### Computed band gap and effective electron mass for a set of crystals of space group R3m that contain nitrogen

Calculations with PBE in GPAW 26.7.0 yielded the band gap and effective electron mass of 7 crystals of space group R3m that contain nitrogen, which are listed below. Structural relaxation had been carried out beforehand using PBEsol. The mean atomic mass was obtained from the formula and not from the calculations.

```
crystal	mean atomic mass (u)	band gap (eV)	electron mass (mₑ)
AlBN2	16.5	3.150	0.43
ZnSiN2	30.4	0.736	0.23
HfSi2N4	41.5	2.429	0.33
Ge2SnN4	45.7	1.015	0.15
ScInN2	46.9	1.316	0.21
BaSrNF	64.5	1.561	0.68
SrPbNF	82.0	1.545	0.27
```

The band gap is largest for AlBN2 (3.150 eV) and smallest for ZnSiN2 (0.736 eV). Crystals with a larger effective electron mass tend to have a larger band gap as well. An exception is ZnSiN2: its effective electron mass (0.23 mₑ) is larger than that of Ge2SnN4 (0.15 mₑ), yet its band gap (0.736 eV) is smaller than that of Ge2SnN4 (1.015 eV).